### Silicon vacancies: defect formation energy, maximum shift of a host atom and density of states near the Fermi level

The table below lists the defect formation energy, maximum shift of a host atom and density of states near the Fermi level of 14 silicon vacancies. I calculated all values with PBE in VASP.

| crystal | crystal structure | defect | defect formation energy (eV) | max. shift of a host atom (Å) | DOS within 0.4 eV of the Fermi level (states/eV per atom) |
|---|---|---|---|---|---|
| Pt4SiGe | C2/m | Si vacancy, cell of 23 atoms | 3.05 | 0.06 | 0.35 |
| HfTiSi4 | F222 | Si vacancy (next to 3 Hf, 9 Si and 2 Ti), cell of 35 atoms | 2.33 | 0.06 | 0.43 |
| CoNi3Si8 | Pm-3m | Si vacancy, cell of 23 atoms | 1.39 | 0.09 | 0.28 |
| TaW2MoSi8 | P2/m | Si vacancy (next to 1 Mo, 5 Si, 2 Ta and 2 W), cell of 23 atoms | 2.81 | 0.09 | 0.37 |
| TaWSi4 | C2/m | Si vacancy (next to 5 Si, 2 Ta and 3 W), cell of 35 atoms | 2.76 | 0.13 | 0.33 |
| Co3NiSi8 | Pmmm | Si vacancy (next to 3 Co, 1 Ni and 6 Si), cell of 23 atoms | 2.07 | 0.13 | 0.35 |
| NbWMoSi6 | I4mm | Si vacancy (next to 4 Mo, 5 Si and 1 W), cell of 35 atoms | 2.97 | 0.14 | 0.34 |
| ZrTa2Si6 | C222 | Si vacancy (10-fold site), cell of 35 atoms | 2.62 | 0.18 | 0.33 |
| Pd6Si2Ge | P-6 | Si vacancy (site 2 of 2), cell of 26 atoms | 2.54 | 0.20 | 0.36 |
| TiNiSi2 | P4/mmm | Si vacancy, cell of 31 atoms | 0.68 | 0.21 | 0.53 |
| WSiGe | I4mm | Si vacancy, cell of 26 atoms | 1.65 | 0.23 | 0.36 |
| Pd2Si | P-62m | Si vacancy (site 1 of 2), cell of 26 atoms | 0.29 | 0.23 | 0.34 |
| Si3C | P-4m2 | Si vacancy (next to 4 Si), cell of 31 atoms | -0.78 | 0.43 | 0.10 |
| Si7C3 | R3m | Si vacancy (site 7 of 7), cell of 29 atoms | -1.09 | 2.07 | 0.19 |

On the whole, maximum shift of a host atom falls as defect formation energy rises in this table, though not in every case. There are exceptions, such as the Si vacancy in NbWMoSi6 and the Si vacancy in HfTiSi4: the Si vacancy in NbWMoSi6 has the higher defect formation energy (2.97 eV against 2.33 eV), yet its maximum shift of a host atom is larger (0.14 Å against 0.06 Å). Of all entries, the Si vacancy in Pt4SiGe has the highest defect formation energy, at 3.05 eV, and the Si vacancy in Si7C3 the lowest, at -1.09 eV.

I treat the defects as neutral and take the pure elements as the source and sink for exchanged atoms.